Elastic constant C11 and volume per atom in crystals of space group P3m1 that contain phosphorus

The table below lists the elastic constant C11 and volume per atom of 17 crystals of space group P3m1 that contain phosphorus, all calculated with PBEsol in VASP 6.6.1.

| crystal | C11 (GPa) | volume per atom (Å³) |
|---|---|---|
| Ca2PI | 60.9 | 31.79 |
| MgZn2AsP | 144.9 | 17.86 |
| Ga3AsP2 | 154.6 | 20.91 |
| GaIn2P3 | 124.0 | 23.61 |
| CaMg2AsP | 114.2 | 22.03 |
| MgCd2AsP | 105.5 | 20.94 |
| YZnAgP2 | 172.8 | 18.66 |
| YAlP2 | 87.1 | 25.15 |
| In3Sb2P | 80.5 | 31.43 |
| AlGa2P2N | 156.8 | 17.22 |
| CaMg2BiP | 87.4 | 25.11 |
| ZnSnAsP | 120.3 | 23.62 |
| Rb2Au6P2IBr | 39.5 | 29.66 |
| GaIn2As2P | 109.6 | 25.42 |
| Ga6Sb2AsP3 | 126.9 | 23.23 |
| Al2GaAsP2 | 149.8 | 21.15 |
| Al2InPN2 | 189.0 | 15.17 |

Crystals with a larger volume per atom tend to have a lower elastic constant C11. One exception is GaIn2P3. Its volume per atom of 23.61 Å³ is larger than the 20.94 Å³ of MgCd2AsP, but its elastic constant C11, at 124.0 GPa, is higher than that of MgCd2AsP, at 105.5 GPa.

The tendency does not hold for Ga3AsP2 and MgZn2AsP either. Here Ga3AsP2 is the crystal with the larger volume per atom, 20.91 Å³ as opposed to 17.86 Å³, while its elastic constant C11 (154.6 GPa) is higher than that of MgZn2AsP (144.9 GPa). The 3 crystals that contain calcium have a mean elastic constant C11 of 87.5 GPa, while the rest average 125.8 GPa.